Maximum instantaneous d-shell moment and maximum lasting d-shell moment across crystals of three elements

This table holds maximum instantaneous d-shell moment and maximum lasting d-shell moment for 11 crystals of three elements. The values come from PBEsol+DMFT calculations in w2dynamics. Before these calculations, each structure was relaxed with HSE06. The calculations assume a paramagnet at 600 K. Mean atomic mass comes from the formula, not from the calculations.

```
crystal  structure  max. instantaneous moment of a d shell (μB)  max. lasting moment of a d shell (μB)  mean atomic mass (u)
LiNbO3         R3c                                        1.360                                  0.000                 29.57
MgNiO3         R-3                                        1.174                                  0.016                 26.20
Mg2NiO3       Immm                                        1.911                                  1.882                 25.88
BiFeO3         R3c                                        4.715                                  4.687                 62.56
CoSnO3         R-3                                        2.909                                  2.888                 45.13
BaNiO2        Cmcm                                        1.875                                  1.793                 57.01
CaNiO2        Cmcm                                        1.867                                  1.788                 32.69
NiPbO2        Cmcm                                        1.863                                  1.776                 74.47
AlCuO2        R-3m                                        0.363                                  0.000                 30.63
MnCdTe2      P-4m2                                        4.848                                  4.830                105.64
SrNiO2        Cmcm                                        1.874                                  1.795                 44.58
```

- Crystals with a larger maximum instantaneous d-shell moment mostly have a larger maximum lasting d-shell moment.
- Compare LiNbO3 and MgNiO3: the maximum instantaneous d-shell moment is 1.360 μB against 1.174 μB, the maximum lasting d-shell moment 0.000 μB against 0.016 μB, so LiNbO3 combines a larger maximum instantaneous d-shell moment with a maximum lasting d-shell moment that is smaller.
- MnCdTe2 has the largest maximum instantaneous d-shell moment in the table (4.848 μB), and AlCuO2 has the smallest (0.363 μB).